Using FLEUR MaX-R8.1 at the LDA level, we have calculated the density of states near the Fermi level and Fermi velocity of 8 crystals that contain carbon, and the table below sets them side by side. Before these calculations were made, the crystal structures had been relaxed with a different method, r2SCAN. Only the mean atomic mass stands apart from the calculated values, because it is determined by the formula.

| crystal | mean atomic mass (u) | DOS within 0.2 eV of the Fermi level (states/eV per atom) | mean Fermi velocity (×10⁵ m/s) |
|---|---|---|---|
| TiTaCN (Pmm2) | 64 | 0.76 | 2.6 |
| TaWSiC (R3m) | 101 | 0.73 | 4.1 |
| V2AlC (R3m) | 35 | 0.54 | 3.2 |
| TaNbCN (P4/mmm) | 75 | 0.40 | 8.6 |
| HfWCN (P3m1) | 97 | 0.37 | 3.6 |
| TaNbC2 (P4/mmm) | 74 | 0.34 | 8.5 |
| HfWCN (R3m) | 97 | 0.32 | 6.4 |
| Hf2CN (R-3m) | 96 | 0.23 | 8.9 |

In most cases, a crystal with a higher density of states near the Fermi level has a lower Fermi velocity, though this should be read as a tendency rather than a strict rule. The tendency does not hold for TaNbCN and HfWCN (R3m). With a higher density of states near the Fermi level (0.40 states/eV per atom against 0.32 states/eV per atom), TaNbCN still has a higher Fermi velocity (8.6 ×10⁵ m/s against 6.4 ×10⁵ m/s). Among the crystals, 3 contain hafnium. Their density of states near the Fermi level averages 0.31 states/eV per atom, and that of the others averages 0.55 states/eV per atom.